A table of crystals of space group Pmma: formation energy and maximum atomic spin moment

Using PBE in VASP 6.6.1, we calculated the formation energy and maximum atomic spin moment of 8 crystals of space group Pmma, and the results are collected in the table below. The mean atomic mass needs no calculation of this kind, as it follows from the formula alone.

```json
[
  {"crystal": "Zn5Fe7C3", "mean atomic mass (u)": 50, "formation energy (eV/atom)": 0.10, "max. spin moment of an atom (μB)": 1.77},
  {"crystal": "Zn5Ni7C3", "mean atomic mass (u)": 52, "formation energy (eV/atom)": 0.10, "max. spin moment of an atom (μB)": 0.00},
  {"crystal": "FeCoAuGe2", "mean atomic mass (u)": 91, "formation energy (eV/atom)": -0.03, "max. spin moment of an atom (μB)": 2.21},
  {"crystal": "BaTl4Ni", "mean atomic mass (u)": 169, "formation energy (eV/atom)": -0.12, "max. spin moment of an atom (μB)": 0.00},
  {"crystal": "FePd2Ge2", "mean atomic mass (u)": 83, "formation energy (eV/atom)": -0.16, "max. spin moment of an atom (μB)": 2.67},
  {"crystal": "Ca2Ni3Ge2", "mean atomic mass (u)": 57, "formation energy (eV/atom)": -0.51, "max. spin moment of an atom (μB)": 0.00},
  {"crystal": "Al2CoPt3", "mean atomic mass (u)": 116, "formation energy (eV/atom)": -0.74, "max. spin moment of an atom (μB)": 1.38},
  {"crystal": "NbVO4", "mean atomic mass (u)": 35, "formation energy (eV/atom)": -2.45, "max. spin moment of an atom (μB)": 1.45}
]
```

In this table, the mean atomic mass does not rise or fall in any consistent way with the maximum atomic spin moment.